Below are the calculated change in volume per atom and distance to the site's neighbours of 12 point defects in crystals that contain germanium. The calculations used PET-MAD-S 1.6 as implemented in UPET.

<table>
<tr><th>crystal</th><th>crystal structure</th><th>defect</th><th>change in volume (%)</th><th>mean distance to neighbours (Å)</th></tr>
<tr><td>Si2GeSn</td><td>Pmm2</td><td>6.25% B, +1.5% biaxial strain in the (001) plane</td><td>-1.36</td><td>2.16</td></tr>
<tr><td>Hf5Ge3</td><td>P6_3/mcm</td><td>Sb-doped, cell of 32 atoms</td><td>1.13</td><td>2.99</td></tr>
<tr><td>Ni8Si3Ge</td><td>Pm</td><td>12.5% Au</td><td>7.52</td><td>2.68</td></tr>
<tr><td>Si3Ge5</td><td>P3m1</td><td>5% Al</td><td>0.34</td><td>2.42</td></tr>
<tr><td>MgGeP2</td><td>I-42d</td><td>Si-doped, cell of 40 atoms</td><td>-0.57</td><td>2.26</td></tr>
<tr><td>SiGe9</td><td>R3m</td><td>Sb-doped, cell of 40 atoms</td><td>1.57</td><td>2.61</td></tr>
<tr><td>Pt2SiGe</td><td>Pm</td><td>In-doped, cell of 32 atoms</td><td>1.11</td><td>2.80</td></tr>
<tr><td>Ge7Sn</td><td>Cm</td><td>Si-doped, cell of 32 atoms</td><td>-0.56</td><td>2.45</td></tr>
<tr><td>GeSn</td><td>R-3m</td><td>In-doped, cell of 28 atoms</td><td>-0.37</td><td>2.68</td></tr>
<tr><td>Si3GeSn4</td><td>R3m</td><td>Al-doped, +1% biaxial strain in the (0001) plane, cell of 32 atoms</td><td>0.15</td><td>2.54</td></tr>
<tr><td>Ge9Sn</td><td>R3m</td><td>Si-doped, cell of 30 atoms</td><td>-0.58</td><td>2.43</td></tr>
<tr><td>Mo3Ge</td><td>Pm-3n</td><td>12.5% Ga</td><td>0.02</td><td>2.76</td></tr>
</table>

Among these crystals, Ni8Si3Ge with 12.5% Au has the largest change in volume per atom, 7.52 %, and Si2GeSn with 6.25% B has the smallest, -1.36 %. There is a general tendency for a larger change in volume per atom to go with a larger distance to the site's neighbours. The tendency does not hold for Si3Ge5 with 5% Al and In-doped GeSn. Although the change in volume per atom of Si3Ge5 with 5% Al is larger (0.34 % compared with -0.37 %), its distance to the site's neighbours of 2.42 Å is smaller than the 2.68 Å of In-doped GeSn. The 5 crystals that contain tin have a mean change in volume per atom of -0.54 %, compared with 1.59 % for the others.